Calculated ionisation energy and band gap for single layers

We calculated the ionisation energy and band gap of 12 single layers with PBE+D3(BJ), using GPAW. The table collects the results. Before these calculations, the structures had been relaxed with PBEsol.

| crystal | ionisation energy (eV) | band gap (eV) |
|---|---|---|
| GaBiS3 | 6.011 | 1.78 |
| Bi4Te5Se | 5.324 | 0.61 |
| BiPS3 | 5.570 | 0.74 |
| Si3Ge2SnP6 | 5.626 | 1.55 |
| Na2SnH6S6 | 5.607 | 2.82 |
| Ga2TeSe | 5.507 | 1.69 |
| InSe | 5.973 | 1.70 |
| Bi2Se3 | 5.909 | 0.90 |
| MgCdCl4 | 8.085 | 4.59 |
| SiGeP2 | 5.725 | 1.71 |
| As2Se3 | 4.943 | 1.55 |
| Sb2Se3 | 5.378 | 0.55 |

Crystals with a higher ionisation energy mostly have a larger band gap too. Na2SnH6S6 and InSe are one counterexample. The ionisation energy of InSe (5.973 eV) is higher than that of Na2SnH6S6 (5.607 eV), but the band gap of InSe (1.70 eV) is smaller than that of Na2SnH6S6 (2.82 eV). Bi2Se3 and Ga2TeSe also break the tendency. Bi2Se3 has the higher ionisation energy of the two, 5.909 eV against 5.507 eV, while its band gap of 0.90 eV is smaller than the 1.69 eV of Ga2TeSe. The ionisation energy ranges from 4.943 eV for As2Se3 up to 8.085 eV for MgCdCl4. BiPS3 and Na2SnH6S6 have nearly the same ionisation energy, 5.570 eV and 5.607 eV, but clearly different band gaps: 0.74 eV against 2.82 eV.